Calculated density of states near the Fermi level and Drude plasma energy of crystals of space group P2/m

All entries are calculated values: the density of states near the Fermi level and Drude plasma energy of 7 crystals of space group P2/m, computed with PBEsol using GPAW 26.7.0.

```
crystal,DOS within 0.2 eV of the Fermi level (states/eV per atom),Drude plasma energy (eV)
ZrTiC2,0.264,4.1
Al5Ag,0.360,8.8
Al5Cu,0.383,9.4
ZrTiSi2,0.494,4.6
ZrTiGe2,0.517,3.9
TaNbMo2,0.647,7.8
TiNbMo2,1.137,6.7
```

Neither a rising nor a falling trend of the Drude plasma energy with the density of states near the Fermi level can be identified in these data. With 1.137 states/eV per atom, TiNbMo2 has the highest density of states near the Fermi level of all entries, whereas the density of states near the Fermi level of ZrTiC2, 0.264 states/eV per atom, is the lowest. Down the group, the density of states near the Fermi level rises at each step: ZrTiC2 0.264 states/eV per atom, ZrTiSi2 0.494 states/eV per atom, ZrTiGe2 0.517 states/eV per atom.